### Exercise: surface energy and mean nearest-neighbour distance across films that contain iron

In this exercise we work with 11 films that contain iron, whose surface energy and mean nearest-neighbour distance were computed at the SevenNet-l3i5 level in SevenNet 0.13.0.

| crystal | crystal structure | film | surface energy (J/m²) | mean nearest-neighbour distance (Å) |
|---|---|---|---|---|
| FeCoTe2(100) | Imm2 | 3.9 Å | 0.20 | 2.5566 |
| NaFeAs(100) | P4/nmm | 5.9 Å | 0.62 | 2.5408 |
| V2FeRu(110) | P4/mmm | 8.3 Å | 2.14 | 2.4581 |
| FeNi(110) | P4/mmm | 5.1 Å | 2.20 | 2.4398 |
| MnFe3(010) | Cmmm | 5.9 Å | 2.20 | 2.3989 |
| AlFe3(110) | Fm-3m | 4.1 Å | 1.87 | 2.3978 |
| BaFe2P2(101) | I4/mmm | 3.6 Å | 1.18 | 2.3385 |
| FeSbS(010) | P2_1/c | 5.8 Å | 0.71 | 2.3148 |
| FeSi(001) | P2_13 | 4.4 Å | 1.94 | 2.3113 |
| FeAsS(010) | P2_1/c | 8.4 Å | 1.02 | 2.2331 |
| FeNi3B2(110) | Fmm2 | 3.6 Å | 2.15 | 1.9660 |

Reading down the column, FeCoTe2(100) has the largest mean nearest-neighbour distance, 2.5566 Å, and FeNi3B2(110) the smallest, 1.9660 Å. Plotted against each other, surface energy and mean nearest-neighbour distance would show no clear trend in this table. Both V2FeRu(110) and FeNi3B2(110) have close values of surface energy (2.14 J/m² and 2.15 J/m²), yet V2FeRu(110) has a mean nearest-neighbour distance of 2.4581 Å and FeNi3B2(110) one of 1.9660 Å.